Computed maximum atomic spin moment and density of states near the Fermi level for point defects in crystals that contain oxygen

Below: maximum atomic spin moment and density of states near the Fermi level for 7 point defects in crystals that contain oxygen, as calculated with r2SCAN in the unnamed code.

| crystal | crystal structure | defect | max. spin moment of an atom (μB) | DOS within 0.4 eV of the Fermi level (states/eV per atom) |
|---|---|---|---|---|
| Sc9Al3O2 | P-3m1 | 16.7% Co | 1.95 | 0.706 |
| BaSrRu2O6 | Amm2 | Cl-doped, cell of 30 atoms | 1.10 | 0.267 |
| TiRuPb2O6 | I4/m | 16.7% F | 0.61 | 0.224 |
| CoPtO2 | R-3m | Ni-doped, cell of 28 atoms | 1.47 | 0.244 |
| RuBi6O12 | R-3 | Bi vacancy, cell of 37 atoms | 0.40 | 0.211 |
| V2O3 | R-3c | N-doped, cell of 40 atoms | 1.65 | 0.461 |
| VO2 | Pnma | Nb-doped, cell of 24 atoms | 1.17 | 0.402 |

At the top of the range for maximum atomic spin moment stood Sc9Al3O2 with 16.7% Co with 1.95 μB, and at the bottom stood the Bi vacancy in RuBi6O12 with 0.40 μB. A higher density of states near the Fermi level tended to go with a larger maximum atomic spin moment in this table. Cl-doped BaSrRu2O6 and Ni-doped CoPtO2 were one exception. Although Cl-doped BaSrRu2O6 had the higher density of states near the Fermi level (0.267 states/eV per atom, against 0.244 states/eV per atom for Ni-doped CoPtO2), its maximum atomic spin moment of 1.10 μB was smaller than the 1.47 μB of Ni-doped CoPtO2. The 3 crystals that contain ruthenium had a mean maximum atomic spin moment of 0.70 μB. The others had a mean of 1.56 μB.